So far I have finished 9 crystals of three elements. The table shows their refractive index and elastic constant C33, all calculated with PBEsol in VASP.

```
crystal   structure  long-wavelength refractive index  C33 (GPa)
SrIF         P4/nmm                              1.92         14
LiTaO3          R-3                              2.06        122
Mg2SeS        P-4m2                              2.11         64
Ba2HfO4      I4/mmm                              2.11        206
Si3Ge3N8         R3                              2.27        468
AlPS4           I-4                              2.34         41
Ba2MgS3       P-3m1                              2.36         89
ZnIn2S4       P-42m                              2.53         58
TiZnN2         P3m1                              3.51        425
```

I find the highest elastic constant C33 for Si3Ge3N8, at 468 GPa, and the lowest elastic constant C33 for SrIF, at 14 GPa. Knowing the elastic constant C33 of a crystal here tells me little about its refractive index. Among the crystals that contain sulfur, 4 in all, the elastic constant C33 averages 63 GPa, against 247 GPa for the others.